**Computed electron affinity and band gap across sheets that contain gallium**

For 8 sheets that contain gallium, we calculated the electron affinity and band gap with PBEsol as implemented in VASP.

| crystal | electron affinity (eV) | band gap (eV) |
|---|---|---|
| GaClO | 6.7 | 1.321 |
| NaGaI4 | 5.0 | 1.016 |
| Ga2Te3 | 4.5 | 0.000 |
| GaBiS3 | 4.3 | 1.720 |
| Ga5In3Se8 | 4.2 | 1.784 |
| AlGa3In4Se2S6 | 4.2 | 2.047 |
| GaIn2Te3 | 3.8 | 1.575 |
| GaN | 3.0 | 2.352 |

Crystals with a larger band gap tend to have a smaller electron affinity. The tendency does not hold for GaClO and Ga2Te3. Although GaClO has a larger band gap, 1.321 eV compared with 0.000 eV, its electron affinity of 6.7 eV is larger than the 4.5 eV of Ga2Te3. Across the table, the band gap spans from 0.000 eV for Ga2Te3 up to 2.352 eV for GaN.